## How crystals that contain niobium compare in formation energy and density of states near the Fermi level

The formation energy and density of states near the Fermi level shown for these 20 crystals that contain niobium are calculated values, obtained with PBE in VASP. The mean atomic mass is not a calculated result. It follows directly from the chemical formula.

| crystal | structure | formation energy (eV/atom) | mean atomic mass (u) | DOS within 0.2 eV of the Fermi level (states/eV per atom) |
|---|---|---|---|---|
| NbAg | CsCl type | 0.534 | 100.4 | 0.9 |
| NbRe2 | I4/mmm | -0.031 | 155.1 | 0.8 |
| ZrTaNbO6 | P3m1 | -2.671 | 51.2 | 0.8 |
| NbRuN | P4/nmm | 0.144 | 69.3 | 0.8 |
| NbGe2Sn | P3m1 | 0.506 | 89.2 | 0.7 |
| TaNbP2 | Pmmn | -0.588 | 84.0 | 0.6 |
| TaNbS5 | Amm2 | -0.608 | 62.0 | 0.6 |
| NbPt2 | Immm | -0.719 | 161.0 | 0.6 |
| Hf2NbMoN4 | I-4m2 | -1.142 | 75.2 | 0.5 |
| TaNb4N5 | R-3m | -0.972 | 62.3 | 0.5 |
| Ti2Nb3N5 | R-3m | -1.306 | 44.4 | 0.5 |
| TiNb2N3 | Immm | -1.263 | 45.9 | 0.5 |
| HfTiNb2N4 | P2/m | -1.389 | 58.5 | 0.4 |
| ZrHfNb2N4 | P-6m2 | -1.354 | 63.9 | 0.4 |
| Hf2NbMoC4 | R3m | -0.647 | 74.2 | 0.3 |
| NbN | wurtzite | -0.795 | 53.5 | 0.3 |
| HfTa2Nb2C5 | R-3m | -0.721 | 78.6 | 0.3 |
| Hf4NbC5 | R-3m | -0.944 | 86.7 | 0.2 |
| NaNb2AlO6 | P4/mmm | -2.195 | 33.2 | 0.2 |
| TaNbAsP | Cm | -0.795 | 94.9 | 0.2 |

In most rows, mean atomic mass and formation energy move together: a higher mean atomic mass usually comes with a higher formation energy. TaNbAsP and NbRuN do not fit the pattern. The mean atomic mass of TaNbAsP, 94.9 u, is higher than that of NbRuN, 69.3 u, but its formation energy is lower: -0.795 eV/atom versus 0.144 eV/atom.